Crystals of space group R3m: elastic constant C44, elastic constant C12 and volume per atom

Calculations with rigid-ion Morse in LAMMPS supply the elastic constant C44, elastic constant C12 and volume per atom of 14 crystals of space group R3m, which the following table sets side by side. The mean atomic mass is simple arithmetic on the formula, not an output of the calculations.

| crystal | C44 (GPa) | mean atomic mass (u) | C12 (GPa) | volume per atom (Å³) |
|---|---|---|---|---|
| Mg3Al2O6 | 34.8 | 20.26 | 184.4 | 10.472 |
| MgSc2O4 | 65.0 | 25.46 | 197.7 | 12.529 |
| MgCoO2 | 27.6 | 28.81 | 95.9 | 12.069 |
| CaMgFe4O8 | 47.6 | 29.70 | 125.6 | 10.958 |
| MgZnO2 | 29.3 | 30.42 | 110.2 | 11.880 |
| Sc2ZnO4 | 70.5 | 31.33 | 205.1 | 12.393 |
| Mg3Zn4O7 | 29.7 | 31.89 | 112.0 | 11.847 |
| Mg2Zn3O5 | 29.9 | 32.47 | 112.8 | 11.833 |
| CaZnFe4O8 | 51.4 | 32.63 | 130.5 | 10.900 |
| MgCo4O5 | 28.4 | 34.00 | 94.8 | 12.035 |
| Mg2Zn5O7 | 30.8 | 34.82 | 115.7 | 11.783 |
| MgZn3GeO6 | 43.0 | 35.37 | 291.8 | 11.074 |
| MgZn4O5 | 31.4 | 36.58 | 118.1 | 11.743 |
| MgZn6O7 | 31.9 | 37.76 | 119.6 | 11.718 |

No crystal here has an elastic constant C12 above that of MgZn3GeO6, 291.8 GPa, and none falls below that of MgCo4O5, 94.8 GPa. Crystals with a higher elastic constant C44 mostly have a higher elastic constant C12 as well. The trend does not hold for MgSc2O4 and MgZn3GeO6. The elastic constant C44 of MgSc2O4 (65.0 GPa) exceeds that of MgZn3GeO6 (43.0 GPa), while the elastic constant C12 of MgSc2O4 (197.7 GPa) is lower than the 291.8 GPa of MgZn3GeO6.